## Crystals of space group F-43m: heat capacity at 300 K, elastic constant C44, Young's modulus and maximum zone-centre phonon frequency without LO shift from calculation

Using PBEsol as implemented in VASP, we computed the heat capacity at 300 K, elastic constant C44, Young's modulus and maximum zone-centre phonon frequency without LO shift of 9 crystals of space group F-43m, and the table shows them side by side. A calculation can describe a crystal without showing that it can be made. Some of the crystals here exist only on paper.

```
crystal,isobaric heat capacity at 300 K (J/(K·mol of atoms)),C44 (GPa),Young's modulus (GPa),"max. phonon at Γ, no LO shift (cm⁻¹)"
Li2InRh,22.73,50.1,74.07,395.3
Na2AuSn,26.16,23.0,45.04,202.1
Na2AgSn,25.95,23.8,42.30,193.5
Li2ZnGe,22.89,65.7,104.20,376.0
ReTeS,22.59,50.9,116.39,447.6
TiAlCuPt,23.97,99.6,124.83,287.5
Li2InPt,23.11,48.6,66.43,382.3
TiAlCuIr,23.90,108.8,159.87,306.1
LiMgCdPd,23.85,52.9,72.51,351.9
```

Crystals with a higher elastic constant C44 tend to have a higher Young's modulus as well. One pair that goes against it is Na2AgSn and Na2AuSn. Although Na2AgSn has the higher elastic constant C44, 23.8 GPa compared with 23.0 GPa, its Young's modulus of 42.30 GPa is lower than the 45.04 GPa of Na2AuSn. Across the table, elastic constants C44 run from 23.0 GPa for Na2AuSn to 108.8 GPa for TiAlCuIr.